**Crystals that contain sulfur: calculated densities**

Below are 13 crystals that contain sulfur. Their densities come from r2SCAN calculations carried out in the unnamed code. Only the mean atomic mass is taken from the formula. The other values are calculated.

| crystal | structure | density (g/cm³) | mean atomic mass (u) |
|---|---|---|---|
| OsS2 | Pa-3 | 9.43 | 84.78 |
| Hg2SeS | I-42d | 7.67 | 128.05 |
| CdAu2PbTeS3 | Cm | 7.16 | 117.17 |
| HfS2 | Pca2_1 | 6.79 | 80.87 |
| NiSbS | P2_13 | 6.76 | 70.84 |
| CdHg2SeS2 | Cmc2_1 | 6.75 | 109.45 |
| CdHgSeS | P3m1 | 6.42 | 106.01 |
| Cd3SnTe2S2 | P4/mmm | 6.32 | 96.91 |
| In2SeS | P4/nmm | 5.94 | 85.17 |
| Zn5TeSe2S2 | Imm2 | 4.99 | 67.66 |
| KTaS3 | R3c | 4.54 | 63.25 |
| Al2In2S5O | C2 | 4.26 | 45.99 |
| BaZrS3 | P6_3/mmc | 4.18 | 64.95 |

Among these crystals, BaZrS3 has the lowest density, 4.18 g/cm³, while that of OsS2 is highest, 9.43 g/cm³. The mean atomic mass and the density tend to rise together: a higher mean atomic mass usually means a higher density. CdHg2SeS2 and OsS2 go against this tendency: CdHg2SeS2 has the higher mean atomic mass (109.45 u against 84.78 u), yet its density, 6.75 g/cm³, is lower than that of OsS2, 9.43 g/cm³. Although the atoms of CdHg2SeS2 are heavier, it is the less dense of the two. Its atoms take up more room: the volume per atom is 26.9 Å³, against 14.9 Å³ for OsS2. Density is mean atomic mass over volume per atom, so the volume difference outweighs the mass difference. The mean atomic mass is 84.78 u for OsS2 and 85.17 u for In2SeS, nearly the same. The density, however, is 9.43 g/cm³ for OsS2 and 5.94 g/cm³ for In2SeS.